This table holds band gaps of 16 crystals of space group P4/nmm that contain selenium. None of it is measured. I calculated everything with r2SCAN in GPAW. The mean atomic mass follows from the formula alone.

\begin{tabular}{lrr}
\hline
crystal & mean atomic mass (u) & band gap (eV) \\
\hline
ZrSiSe & 66.1 & 0.0 \\
WSe3 & 105.2 & 0.0 \\
HfGeSe & 110.0 & 0.0 \\
Cd2TeSe & 107.8 & 0.0 \\
HfSiSe & 95.2 & 0.0 \\
Cd2SeS & 84.0 & 0.2 \\
CuBiSeO & 91.9 & 0.6 \\
Pb2SeS & 131.4 & 0.6 \\
Ge2SeS & 64.1 & 0.7 \\
NaAgSe & 69.9 & 0.7 \\
ZrSeO & 62.1 & 1.0 \\
CsRbSe & 99.1 & 2.2 \\
KNaSe & 47.0 & 2.5 \\
CsNaSe & 78.3 & 2.7 \\
RbLiSe & 57.1 & 2.9 \\
KLiSe & 41.7 & 3.2 \\
\hline
\end{tabular}

The mean atomic mass and the band gap tend to move in opposite directions here. Compare CsRbSe and ZrSiSe. The mean atomic mass of CsRbSe is higher (99.1 u against 66.1 u), but its band gap, 2.2 eV, is larger than that of ZrSiSe, 0.0 eV.